Table of calculated maximum atomic spin moment and work function: films that contain manganese

The values in this table come from LDA calculations in GPAW 26.7.0 and cover the maximum atomic spin moment and work function of 9 films that contain manganese. All calculations use structures relaxed beforehand with PBE.

```
crystal         crystal structure                    film  max. spin moment of an atom (μB)  work function (eV)
ScMnAu4(010)                 C2/m                   5.4 Å                             4.042                4.37
MnTe(11-20)             NiAs type                   4.2 Å                             3.853                5.00
TiMnSb2(11-20)              P-3m1                   8.0 Å                             3.529                4.65
MnTe2(001)                   Pa-3                  12.8 Å                             3.490                4.91
V3Mn2O10(001)                   –  7 Å, Mn at the surface                             3.481                5.07
LaMn2Ge2(101)              I4/mmm                  11.4 Å                             2.853                4.70
KMnS2(001)                   C2/c                   9.7 Å                             2.791                4.71
MnB(001)                        –  8 Å, Mn at the surface                             2.173                5.08
Mn3CoB4(001)                    –  8 Å, Co at the surface                             1.563                5.33
```

Of all entries, Mn3CoB4(001) reaches the largest work function (5.33 eV), while ScMnAu4(010) shows the smallest (4.37 eV). The table shows a tendency for the maximum atomic spin moment to decrease as the work function increases. The tendency does not hold between MnTe(11-20) and LaMn2Ge2(101): the work function is 5.00 eV for MnTe(11-20) and 4.70 eV for LaMn2Ge2(101), but the maximum atomic spin moment is 3.853 μB for MnTe(11-20) and 2.853 μB for LaMn2Ge2(101), so MnTe(11-20) has the larger maximum atomic spin moment. Likewise, V3Mn2O10(001) reaches a larger work function than KMnS2(001), 5.07 eV compared with 4.71 eV, while its maximum atomic spin moment is larger, with 3.481 μB for V3Mn2O10(001) and 2.791 μB for KMnS2(001). The work function hardly separates V3Mn2O10(001) (5.07 eV) from MnB(001) (5.08 eV), while the maximum atomic spin moment does: 3.481 μB against 2.173 μB.